Computed mean nearest-neighbour distance and surface energy of films that contain silicon

The table summarizes the mean nearest-neighbour distance and surface energy computed for 15 films that contain silicon, using the SevenNet-0 method as implemented in SevenNet 0.13.0.

```
crystal          crystal structure    film  mean nearest-neighbour distance (Å)  surface energy (J/m²)
BaSi2(11-20)                P6/mmm  10.3 Å                                2.734                  0.300
Si2GeC(11-20)                 P3m1   6.8 Å                                1.983                  0.577
CoIrSi2(001)                  P2_1  13.9 Å                                2.349                  0.653
NiSi(001)                    P2_13   6.8 Å                                2.313                  0.695
CoSi2(111)                fluorite  18.4 Å                                2.303                  0.859
Co2SiGe(100)                  P2_1  13.5 Å                                2.327                  0.906
Co2NiSi6(11-20)              P-3m1   5.6 Å                                2.273                  1.000
SiO2(110)                   rutile  12.0 Å                                1.744                  1.119
W2Si3Ge(010)                  Amm2   4.6 Å                                2.521                  1.144
WSi2(001)                   I4/mmm   3.9 Å                                2.601                  1.502
CrSi2(0001)                 P6_222   4.2 Å                                2.412                  1.522
Ta2NbSi6(001)                 C222  13.2 Å                                2.558                  1.558
VFeCoSi(110)                 F-43m   6.0 Å                                2.373                  1.718
FeSi(001)                    P2_13   4.4 Å                                2.298                  1.916
HfSiC2(11-20)                 P3m1   5.0 Å                                1.889                  2.136
```

Within this table, the mean nearest-neighbour distance shows no systematic dependence on the surface energy.